Table 1 lists the distance to the site's neighbours and substitution energy of 17 selenium-doped crystals that contain phosphorus. I calculated all values with PBE in VASP 6.6.1.

| crystal | crystal structure | defect | mean distance to neighbours (Å) | substitution energy (eV) |
|---|---|---|---|---|
| Zn3Sn2PbP6 | P-4m2 | Se-doped, cell of 24 atoms | 2.6510 | -0.1 |
| NiPS | P2_13 | Se-doped, cell of 24 atoms | 2.3804 | 0.3 |
| CuSi2P3 | P3m1 | Se-doped, cell of 24 atoms | 2.5547 | 1.1 |
| BaAl2P2 | P6_3/mmc | Se-doped, cell of 30 atoms | 2.6426 | -0.4 |
| Al3In3Sb4P2 | P3m1 | Se-doped, cell of 36 atoms | 2.8097 | -0.1 |
| MoP | WC type | Se-doped, +2% biaxial strain in the (0001) plane, cell of 36 atoms | 2.5366 | 1.4 |
| In2PTe | R-3m | Se-doped, cell of 28 atoms | 2.9541 | -0.9 |
| Al2AsP | P3m1 | Se-doped, +1.2% biaxial strain in the (0001) plane, cell of 36 atoms | 2.5729 | 0.7 |
| Cs2TiPS | Pmmm | Se-doped, cell of 25 atoms | 2.7994 | -0.8 |
| InBP2 | R3m | Se-doped, cell of 28 atoms | 2.0847 | 0.4 |
| CsMn2P2 | I4/mmm | Se-doped, cell of 25 atoms | 2.4000 | 0.1 |
| Ga3Sb2P | P3m1 | Se-doped, cell of 36 atoms | 2.7073 | -0.2 |
| Li2Fe2AsP | P4mm | Se-doped, cell of 24 atoms | 2.3194 | 0.4 |
| Ca3Ag3BiP2 | P-6 | Se-doped, cell of 27 atoms | 3.0809 | -0.2 |
| Ga4AsP3 | R-3m | Se-doped, cell of 32 atoms | 2.5492 | 0.3 |
| Ga4P3N | P-43m | Se-doped, cell of 32 atoms | 2.6066 | -1.4 |
| Ir2P | antifluorite | Se-doped, cell of 24 atoms | 2.4875 | 2.9 |

- At 2.9 eV, the substitution energy of Se-doped Ir2P is the highest in the table. The lowest substitution energy, -1.4 eV, belongs to Se-doped Ga4P3N.
- The distance to the site's neighbours and the substitution energy broadly run against each other in this table. A larger distance to the site's neighbours usually comes with a lower substitution energy.
- An exception is Se-doped Al3In3Sb4P2: its distance to the site's neighbours of 2.8097 Å is larger than that of Se-doped Ga4P3N (2.6066 Å), but its substitution energy is higher, -0.1 eV compared with -1.4 eV.
- The crystals Se-doped Al2AsP and Se-doped Ga4P3N have nearly the same distance to the site's neighbours, 2.5729 Å and 2.6066 Å, yet their substitution energies differ clearly, 0.7 eV against -1.4 eV.